For this comparison I took 10 crystals with the antifluorite structure and calculated their density and lattice parameter a with PBE+D3(BJ), using VASP. Unlike the other values, the mean atomic mass comes straight from the chemical formula.

```
crystal  density (g/cm³)  mean atomic mass (u)  a (Å)
Be2B                 2.1                   9.6   4.51
Li2O                 2.1                  10.0   4.53
Be2C                 2.5                  10.0   4.28
Li2S                 1.8                  15.3   5.57
Mg2Si                2.1                  25.6   6.27
Na2S                 1.9                  26.0   6.44
Li2Se                3.1                  31.0   5.85
Mg2Ge                3.2                  40.4   6.32
K2Se                 2.4                  52.4   7.62
Rb2Te                3.3                  99.5   8.47
```

- I see a general tendency for the mean atomic mass to be higher when the lattice parameter a is larger. It is a tendency, not a law.
- The rule does not hold for Be2B compared with Be2C. Its lattice parameter a is larger (4.51 Å versus 4.28 Å), but its mean atomic mass is lower (9.6 u versus 10.0 u).
- If I sort the table by lattice parameter a, Rb2Te comes out on top at 8.47 Å and Be2C at the bottom at 4.28 Å.
- Here only one element changes, going down a group, and the lattice parameter a climbs at each step: Li2O 4.53 Å, Li2S 5.57 Å, Li2Se 5.85 Å.